Below are 9 point defects in crystals that contain cadmium with their maximum atomic spin moment and gap between filled and empty levels. All values are calculated, with r2SCANh in VASP. Before the calculations, the crystal structures had been relaxed with PBE.

| crystal | crystal structure | defect | max. spin moment of an atom (μB) | gap between filled and empty levels (eV) |
|---|---|---|---|---|
| CdAl2O4 | spinel | Al vacancy, cell of 27 atoms | 0.412 | 0.000 |
| MgCdTe2 | P3m1 | 11.1% In | 0.173 | 0.033 |
| GaInCdSe4 | I-4 | Pb-doped, cell of 35 atoms | 0.132 | 0.606 |
| ZnCdSnO4 | Pmc2_1 | 6.25% N | 0.627 | 0.886 |
| ZnCdTe2 | P3m1 | Zn-on-Te antisite (next to 1 Cd and 3 Zn), cell of 36 atoms | 0.203 | 0.918 |
| Mg2Zn3CdO6 | P3m1 | N-doped, cell of 36 atoms | 0.567 | 1.005 |
| Mg2ZnCdO4 | P4mm | Cu-doped, cell of 32 atoms | 0.659 | 1.536 |
| CdS | I-4m2 | 25% Mn, +2% biaxial strain in the (001) plane | 4.443 | 1.685 |
| MnCd2S3 | P3m1 | Se-doped, cell of 24 atoms | 4.494 | 1.729 |

- The maximum atomic spin moment of Se-doped MnCd2S3, 4.494 μB, is the largest in the table, and that of Pb-doped GaInCdSe4, 0.132 μB, is the smallest.
- In most pairs of crystals, the one with the larger gap between filled and empty levels also has the larger maximum atomic spin moment.
- One deviation concerns Pb-doped GaInCdSe4 and the Al vacancy in CdAl2O4: with 0.606 eV against 0.000 eV, Pb-doped GaInCdSe4 has the larger gap between filled and empty levels, yet its maximum atomic spin moment, 0.132 μB, is smaller than the 0.412 μB of the Al vacancy in CdAl2O4.